For 14 crystals that contain chromium, Poisson's ratio, bulk modulus, mean nearest-neighbour distance and shear modulus were computed. The method was PET-OMat-S, and the program was UPET. The table shows the results.

| crystal | Poisson's ratio | bulk modulus (GPa) | mean nearest-neighbour distance (Å) | shear modulus (GPa) |
|---|---|---|---|---|
| CrAu7 (Fm-3m) | 0.393 | 85 | 2.920 | 19.55 |
| Cr3AlCd2S8 (R-3m) | 0.349 | 80 | 2.442 | 26.95 |
| CrGaFeCo (F-43m) | 0.378 | 125 | 2.525 | 33.25 |
| Nb5Cr4W (P4/mmm) | 0.404 | 204 | 2.705 | 41.71 |
| Mn2CrSn (Heusler) | 0.089 | 40 | 2.627 | 45.40 |
| CrPdPt3 (Cm) | 0.279 | 153 | 2.741 | 79.38 |
| CrW3 (Fm-3m) | 0.302 | 271 | 2.698 | 123.84 |
| HfCrN2 (Imm2) | 0.265 | 233 | 2.127 | 129.42 |
| Ta4Cr3RuN4 (I4mm) | 0.296 | 292 | 2.105 | 137.27 |
| TaCr4C5 (R-3m) | 0.248 | 227 | 2.072 | 137.40 |
| Ta2CrCN2 (P-6m2) | 0.247 | 277 | 2.165 | 168.44 |
| Mg2CrMoN4 (P-6m2) | 0.194 | 230 | 2.086 | 176.92 |
| Cr2W3MoN6 (R3) | 0.239 | 350 | 2.119 | 220.90 |
| CrMoC2 (P6_3/mmc) | 0.222 | 349 | 2.093 | 238.34 |

The bulk modulus is highest for Cr2W3MoN6 (350 GPa) and lowest for Mn2CrSn (40 GPa). Crystals with a higher bulk modulus mostly have a higher shear modulus as well. CrW3 does not follow this. Its bulk modulus is higher than that of TaCr4C5, 271 GPa against 227 GPa. Yet its shear modulus is lower: 123.84 GPa against 137.40 GPa. For the 3 crystals that contain molybdenum, the bulk modulus averages 310 GPa. For the remaining crystals it averages 181 GPa. Some of these crystals exist only on paper. Calculations of this kind cannot tell which ones can be made.